Band gap, density and mean nearest-neighbour distance of crystals of space group P-4m2 that contain oxygen

Using VASP with PBE, we calculated the band gap, density and mean nearest-neighbour distance for 10 crystals of space group P-4m2 that contain oxygen. The table shows what came out. We list the mean atomic mass for reference. It is worked out from the formula, not from the calculations.

```
crystal         mean atomic mass (u)  band gap (eV)  density (g/cm³)  mean nearest-neighbour distance (Å)
HfPbO4                            75           0.35             10.0                                 2.10
HfNb2SnO8                         51           0.00              7.2                                 2.07
Cu3SnO                            65           0.00              7.2                                 2.28
LaNbO4                            49           1.38              6.4                                 2.16
Zn3CdTe2O2                        74           0.00              6.0                                 2.33
TiSnO4                            38           2.22              5.8                                 1.97
CdCo3O4                           44           0.00              5.8                                 1.99
Ba3SrCa2Mo2O12                    48           2.08              5.4                                 2.17
Li4Ti2SiGeO10                     21           3.36              3.3                                 1.80
Si3GeO8                           24           4.63              2.2                                 1.62
```

The largest mean nearest-neighbour distance belongs to Zn3CdTe2O2 (2.33 Å). The smallest mean nearest-neighbour distance belongs to Si3GeO8 (1.62 Å). Crystals with a larger mean nearest-neighbour distance mostly have a higher mean atomic mass as well. Not every pair fits. Cu3SnO has a mean nearest-neighbour distance of 2.28 Å and HfPbO4 one of 2.10 Å, so the mean nearest-neighbour distance of Cu3SnO is larger, but the mean atomic mass of Cu3SnO is lower: 65 u, compared with 75 u for HfPbO4.

Volumes calculated with PBE tend to be a little larger than measured, which makes the densities slightly too low. Not every crystal in this set is necessarily one that can be made. Calculations like these do not settle that question, and some of the entries exist only on paper.